We calculated band gap and mean nearest-neighbour distance for 18 crystals that contain barium with SG4, using VASP, and put the results in the table below. The mean atomic mass follows directly from the chemical formula, so no calculation was needed for it. Calculations like these don't tell us whether all of these crystals can actually be made. Some of them exist only on paper.

| crystal | band gap (eV) | mean atomic mass (u) | mean nearest-neighbour distance (Å) |
|---|---|---|---|
| Ba2Al3GaO8 (P3) | 3.8 | 39.5 | 1.91 |
| BaTiO3 (P4mm) | 1.8 | 46.6 | 2.09 |
| BaTiO3 (Amm2) | 2.1 | 46.6 | 2.07 |
| Ba2ZrTiO6 (Fm-3m) | 2.4 | 51.0 | 2.17 |
| BaGeO3 (cubic perovskite) | 0.0 | 51.6 | 2.11 |
| BaZrO3 (cubic perovskite) | 3.2 | 55.3 | 2.26 |
| Ba2MgO3 (P-3m1) | 2.0 | 57.8 | 2.50 |
| Ba2GaIn3O8 (P3) | 1.6 | 58.3 | 2.08 |
| BaSnO3 (cubic perovskite) | 0.9 | 60.8 | 2.23 |
| BaSi2 (CdI2 type) | 0.0 | 64.5 | 2.68 |
| BaScGeF (P4/nmm) | 0.6 | 68.5 | 2.69 |
| BaGaGeF (P4/nmm) | 0.0 | 74.7 | 2.62 |
| BaAsF (Cmcm) | 0.0 | 77.1 | 2.58 |
| BaPbO3 (cubic perovskite) | 0.0 | 78.5 | 2.32 |
| BaGe2 (CdI2 type) | 0.0 | 94.2 | 2.81 |
| Ba2HfSe2S2 (I4/mmm) | 0.5 | 96.5 | 2.72 |
| BaSrTe2 (R-3m) | 1.4 | 120.0 | 3.36 |
| BaPb2 (CdI2 type) | 0.0 | 183.9 | 3.22 |

- Of all the crystals listed, BaSrTe2 comes out with the largest mean nearest-neighbour distance, 3.36 Å, while Ba2Al3GaO8 has the smallest, 1.91 Å.
- Roughly speaking, crystals with a larger mean nearest-neighbour distance tend to have a higher mean atomic mass too.
- It doesn't hold for BaSi2 compared with BaPbO3. Its mean nearest-neighbour distance is larger (2.68 Å against 2.32 Å), yet its mean atomic mass, at 64.5 u, is lower than that of BaPbO3, at 78.5 u.
- Look at BaGeO3 2.11 Å, BaSnO3 2.23 Å, BaPbO3 2.32 Å. Only one element changes, going down the group, and mean nearest-neighbour distance goes up steadily.